Computed maximum shift of a host atom and maximum gap near the Fermi level for a set of point defects in crystals that contain phosphorus

This section turns to 6 point defects in crystals that contain phosphorus, whose maximum shift of a host atom and maximum gap near the Fermi level were computed with PBEsol as implemented in Quantum ESPRESSO and are listed in the table that follows.

| crystal | crystal structure | defect | max. shift of a host atom (Å) | max. gap near the Fermi level (eV) |
|---|---|---|---|---|
| CsP2H5O8 | P-1 | O vacancy (site 8 of 8), cell of 31 atoms | 0.8 | 5.8 |
| NbPO5 | P4/nmm | O vacancy (next to 1 Nb), cell of 27 atoms | 0.3 | 2.9 |
| InP | I-4m2 | P vacancy, +2% biaxial strain in the (001) plane, cell of 31 atoms | 0.3 | 0.7 |
| GaInP2 | R3m | Ga vacancy, cell of 27 atoms | 2.2 | 0.4 |
| AlGaAsP | Pmm2 | As interstitial, cell of 33 atoms | 1.3 | 0.4 |
| GaP | R-3m | Ga-on-P antisite, +0.75% biaxial strain in the (0001) plane, cell of 28 atoms | 0.1 | 0.4 |

Taken as a group, the 3 crystals that contain gallium show a mean maximum gap near the Fermi level of 0.4 eV, compared with 3.1 eV for the others. For the crystals considered here, knowing the maximum gap near the Fermi level says little about the maximum shift of a host atom, as no consistent relation between them can be seen.